This table summarises the net spin moment per atom and volume per atom of 6 crystals of space group P-6m2. Each value comes from a PBE calculation run in VASP 6.6.1.

| crystal | net moment per atom (μB) | volume per atom (Å³) |
|---|---|---|
| CdFe6Sb4 | 1.207 | 17.9 |
| LaNi6Si4 | 0.000 | 13.2 |
| Cr3Fe3Pb2 | 0.938 | 15.4 |
| Cr3Fe3Ge2 | 0.727 | 12.1 |
| AlGa3Ni6Au6 | 0.000 | 14.5 |
| Cr3Fe3Sn2 | 0.896 | 14.2 |

As a rule, though not in every case, the volume per atom is larger where the net spin moment per atom is larger. The tendency does not hold for Cr3Fe3Ge2 and AlGa3Ni6Au6. The net spin moment per atom is 0.727 μB for Cr3Fe3Ge2 and 0.000 μB for AlGa3Ni6Au6, while the volume per atom is 12.1 Å³ and 14.5 Å³ respectively, so the volume per atom of Cr3Fe3Ge2 is smaller. The 3 crystals that contain chromium have a mean net spin moment per atom of 0.854 μB, compared with 0.402 μB for the rest. A steady rise in the net spin moment per atom is seen when a single element is taken down its group: Cr3Fe3Ge2 0.727 μB, Cr3Fe3Sn2 0.896 μB, Cr3Fe3Pb2 0.938 μB.